# Films that contain copper, calculated work function and mean nearest-neighbour distance

Below are work function and mean nearest-neighbour distance of 10 films that contain copper, all computed with PBE in the unnamed code.

```
crystal             crystal structure                     film  work function (eV)  mean nearest-neighbour distance (Å)
CuO(101)                            –    8 Å, O at the surface                5.40                                1.877
CuIr3Si2(100)                       –   8 Å, Cu at the surface                4.87                                2.426
Al2Cu2Pt(001)                       –  13 Å, Cu at the surface                3.79                                2.511
Al2Cu(100)                     I4/mcm                    6.1 Å                4.54                                2.515
AlCuAg(100)                         –   8 Å, Ag at the surface                4.10                                2.582
Zn2Cu3Au(001)                       –  13 Å, Zn at the surface                4.34                                2.597
Ni2Cu2Ag2SnSb(110)                  –   9 Å, Sb at the surface                4.29                                2.607
NiCuAgSn(110)                   F-43m                    4.4 Å                4.20                                2.616
CuPd3Sn4(10-10)                 P-3m1                    7.1 Å                4.11                                2.656
CuAu6(11-20)                     R-3m                    7.3 Å                4.98                                2.750
```

- The work function is largest for CuO(101), at 5.40 eV, and smallest for Al2Cu2Pt(001), at 3.79 eV.
- Work function and mean nearest-neighbour distance are not clearly related in these data.
- The 3 crystals that contain aluminium have a mean work function of 4.14 eV. The others average 4.60 eV.